The following 15 crystals that contain germanium are shown with minimum direct gaps. The calculations used MS2 and were run in VASP. All calculations start from structures relaxed with r2SCAN. The mean atomic mass is not a calculated result. It follows from the formula.

| crystal | structure | mean atomic mass (u) | minimum direct gap (eV) |
|---|---|---|---|
| Ge2Bi2Te4S | Cm | 122.9 | 0.592 |
| Zn2SiGeSb4 | Pc | 89.8 | 0.359 |
| Sr2Ge | Pnma | 82.6 | 0.554 |
| Si2GeSn | R3m | 61.9 | 0.438 |
| Ba2GeO4 | I4/mmm | 58.8 | 3.264 |
| Ge3Sn3N8 | R-3m | 49.0 | 0.719 |
| ZrHfGe2O8 | Pm | 45.2 | 4.401 |
| Zn2SiGeP4 | Pc | 44.4 | 1.721 |
| Si2Ge | P3m1 | 42.9 | 1.217 |
| Zn2SiGeN4 | Pc | 35.9 | 2.856 |
| Zr2SiGeO8 | I-4 | 34.3 | 4.618 |
| Si7Ge | Amm2 | 33.7 | 1.093 |
| Si3Ge3N8 | P31c | 29.6 | 3.994 |
| Li4SiGeS6 | P1 | 26.7 | 3.258 |
| Si5GeN8 | Pm | 23.2 | 4.670 |

Si5GeN8 has the largest minimum direct gap in the table, 4.670 eV. Zn2SiGeSb4 has the smallest minimum direct gap, 0.359 eV. Most pairs of crystals follow one pattern. The one with the larger minimum direct gap has the lower mean atomic mass. This does not hold for Ba2GeO4 and Si7Ge. Ba2GeO4 has the larger minimum direct gap of the two, 3.264 eV against 1.093 eV. Its mean atomic mass of 58.8 u is higher than the 33.7 u of Si7Ge. The mean minimum direct gap is 4.094 eV for the 3 crystals that contain oxygen and 1.789 eV for the rest.